# Table of maximum gap near the Fermi level and maximum shift of a host atom for point defects in crystals that contain aluminium

I computed the maximum gap near the Fermi level and maximum shift of a host atom of 10 point defects in crystals that contain aluminium at the PBEsol level with the unnamed code, and the table below summarizes the values.

```
crystal	crystal structure	defect	max. gap near the Fermi level (eV)	max. shift of a host atom (Å)
GaAlSb2	P3m1	Al-on-Ga antisite, cell of 36 atoms	0.24	0.013
AlGaIn4As6	Cm	As vacancy (site 3 of 4), cell of 35 atoms	0.29	0.688
AlGaInSb3	Imm2	In interstitial, cell of 31 atoms	0.34	3.022
AlInSbAs	P3m1	Sb vacancy, cell of 35 atoms	0.44	0.932
Al2GaAs2P	Cm	P-on-Ga antisite, cell of 36 atoms	0.54	0.106
InAlN2	R3m	Al interstitial, cell of 29 atoms	0.81	0.444
Sc2Al2InN5	R3m	Al-on-In antisite, cell of 40 atoms	0.81	0.130
MgAlGaSe4	I-4	Mg interstitial, cell of 36 atoms	1.83	0.243
AlGa2N3	P6_3mc	H interstitial, cell of 49 atoms	2.27	0.483
GaAlN2	R3m	Ga-on-Al antisite, cell of 28 atoms	2.56	0.049
```

The maximum gap near the Fermi level ranges from 0.24 eV for the Al-on-Ga antisite in GaAlSb2 to 2.56 eV for the Ga-on-Al antisite in GaAlN2. I could not identify a clear trend linking the maximum shifts of a host atom to the maximum gaps near the Fermi level in this set. I find a mean maximum gap near the Fermi level of 1.61 eV for the 4 crystals that contain nitrogen, and 0.61 eV for the rest.